Tabulated are calculated bulk modulus, volume per atom, formation energy and Young's modulus (PET-OMat-S, UPET 0.3.1) for 12 crystals of space group Immm.

```
crystal    bulk modulus (GPa)  volume per atom (Å³)  formation energy (eV/atom)  Young's modulus (GPa)
Y2Se3                    41.3                  29.6                      -1.903                   55.9
Hf3Ti2N5                252.9                  10.9                      -1.785                  360.4
Pb5SeS4                  49.2                  27.7                      -0.551                   64.3
Co2IrSi6                179.0                  13.8                      -0.446                  148.6
TaNbSi2                 165.2                  15.9                      -0.262                  199.0
VNi2                    198.8                  11.4                      -0.225                  212.8
Ta3NiC4                 294.8                  10.4                      -0.176                  370.0
MnFeNi5Pt               179.1                  11.9                      -0.156                  236.2
AlMo3                   203.7                  15.5                      -0.097                  227.8
FeCoNi5Pt               195.6                  11.6                      -0.056                  241.6
Fe2CoPt                 177.0                  12.8                      -0.052                  153.4
Pt2Os                   283.2                  15.1                       0.127                  315.8
```

Where the bulk modulus is higher, the Young's modulus is usually higher too. Compared with TaNbSi2, Co2IrSi6 has a higher bulk modulus, 179.0 GPa against 165.2 GPa, but a lower Young's modulus, 148.6 GPa against 199.0 GPa. Ta3NiC4 has the highest Young's modulus (370.0 GPa), Y2Se3 the lowest (55.9 GPa).